**The electron affinity and minimum direct gap of films that contain tellurium**

The values in the table are the electron affinity and minimum direct gap of 16 films that contain tellurium, each calculated with HSE03 in VASP 6.6.1. Before these calculations, the crystal structures had been relaxed with PBEsol.

\begin{tabular}{lrrrr}
\hline
crystal & crystal structure & film & electron affinity (eV) & minimum direct gap (eV) \\
\hline
Pb2TeS(110) & P4/mmm & 9.4 Å & 3.890 & 0.5 \\
Ge2SnTe3(010) & Cm & 6.4 Å & 4.062 & 0.8 \\
GeSnTe2(010) & Cm & 8.6 Å & 3.912 & 0.8 \\
ScAlTeC(11-20) & R3m & 15.2 Å & 3.849 & 1.0 \\
GeSnTeSe(11-20) & R3m & 8.3 Å & 3.917 & 1.0 \\
PbTe(001) & rock salt & 9.6 Å & 3.602 & 1.1 \\
HgTe(10-10) & wurtzite & 8.0 Å & 4.041 & 1.1 \\
Te2Se(100) & C2 & 7.2 Å & 3.945 & 1.2 \\
Ag6TeO6(11-20) & R-3 & 10.3 Å & 4.455 & 1.3 \\
Pb5TeSe2S2(11-20) & R-3m & 8.6 Å & 3.440 & 1.5 \\
Hg3Te2Se(100) & I-4m2 & 4.5 Å & 3.803 & 1.6 \\
MgZnHgTe3(100) & Imm2 & 11.2 Å & 3.766 & 1.8 \\
Zn5TeSe2S2(100) & Imm2 & 8.0 Å & 3.324 & 2.3 \\
CdTe(10-10) & wurtzite & 4.0 Å & 3.267 & 2.4 \\
Cd2TeS(11-20) & – & 8 Å, Te at the surface & 3.517 & 2.6 \\
Zn2TeS(11-20) & P3m1 & 8.1 Å & 3.115 & 2.8 \\
\hline
\end{tabular}

Where the minimum direct gap was larger, the electron affinity was usually smaller. One exception was Ag6TeO6(11-20) compared with Pb2TeS(110). Its minimum direct gap was larger, at 1.3 eV versus 0.5 eV, but its electron affinity, at 4.455 eV, was larger than the 3.890 eV of Pb2TeS(110). Averaged over the 3 crystals that contain zinc, the minimum direct gap came to 2.3 eV. For the others it was 1.3 eV.